Computed minimum optical phonon frequency, lattice parameter a and maximum zone-centre phonon frequency without LO shift for crystals with the Heusler structure

Using PET-OMat-S in UPET 0.3.1, we calculated the minimum optical phonon frequency, lattice parameter a and maximum zone-centre phonon frequency without LO shift of 19 crystals with the Heusler structure, and the results are collected in the table below.

<table>
<tr><th>crystal</th><th>min. optical phonon at Γ (cm⁻¹)</th><th>a (Å)</th><th>max. phonon at Γ, no LO shift (cm⁻¹)</th></tr>
<tr><td>TiFe2Sn</td><td>226.50</td><td>6.044</td><td>253.52</td></tr>
<tr><td>CrAlFe2</td><td>211.70</td><td>5.660</td><td>377.63</td></tr>
<tr><td>MnRu2Ge</td><td>188.02</td><td>6.001</td><td>235.07</td></tr>
<tr><td>Co2RuSi</td><td>163.11</td><td>5.759</td><td>255.52</td></tr>
<tr><td>MgIr2Ge</td><td>138.70</td><td>6.146</td><td>333.18</td></tr>
<tr><td>AlCu2Ag</td><td>137.38</td><td>6.077</td><td>232.42</td></tr>
<tr><td>MnTlNi2</td><td>133.53</td><td>6.119</td><td>198.49</td></tr>
<tr><td>TiAl2Co</td><td>116.76</td><td>6.061</td><td>346.23</td></tr>
<tr><td>MgInPd2</td><td>97.23</td><td>6.492</td><td>235.43</td></tr>
<tr><td>ZnCu2Ge</td><td>91.44</td><td>6.059</td><td>151.08</td></tr>
<tr><td>NbCo2Ir</td><td>86.22</td><td>6.001</td><td>145.78</td></tr>
<tr><td>Li2CdGe</td><td>84.85</td><td>6.430</td><td>313.35</td></tr>
<tr><td>MgZn2Hg</td><td>83.26</td><td>6.659</td><td>181.28</td></tr>
<tr><td>Li2CuSn</td><td>71.81</td><td>6.281</td><td>368.91</td></tr>
<tr><td>CuAu2Sn</td><td>70.98</td><td>6.635</td><td>113.35</td></tr>
<tr><td>Li2CdSn</td><td>70.46</td><td>6.726</td><td>288.68</td></tr>
<tr><td>MnGaPt2</td><td>69.08</td><td>6.219</td><td>199.85</td></tr>
<tr><td>CsNa2As</td><td>56.56</td><td>7.802</td><td>132.73</td></tr>
<tr><td>GaCoW2</td><td>44.70</td><td>6.118</td><td>226.03</td></tr>
</table>

As a loose trend, the minimum optical phonon frequency is lower in those crystals whose lattice parameter a is larger. One pair that breaks the pattern is MgIr2Ge and NbCo2Ir. Although MgIr2Ge has a larger lattice parameter a (6.146 Å, compared with 6.001 Å for NbCo2Ir), its minimum optical phonon frequency is higher (138.70 cm⁻¹, compared with 86.22 cm⁻¹). A similar lattice parameter a need not mean a similar minimum optical phonon frequency. MnRu2Ge and ZnCu2Ge are all but level on lattice parameter a, at 6.001 Å and 6.059 Å, but their minimum optical phonon frequency comes to 188.02 cm⁻¹ and 91.44 cm⁻¹ respectively. A mean minimum optical phonon frequency of 155.28 cm⁻¹ for the 3 crystals that contain aluminium compares with 104.78 cm⁻¹ for all the others.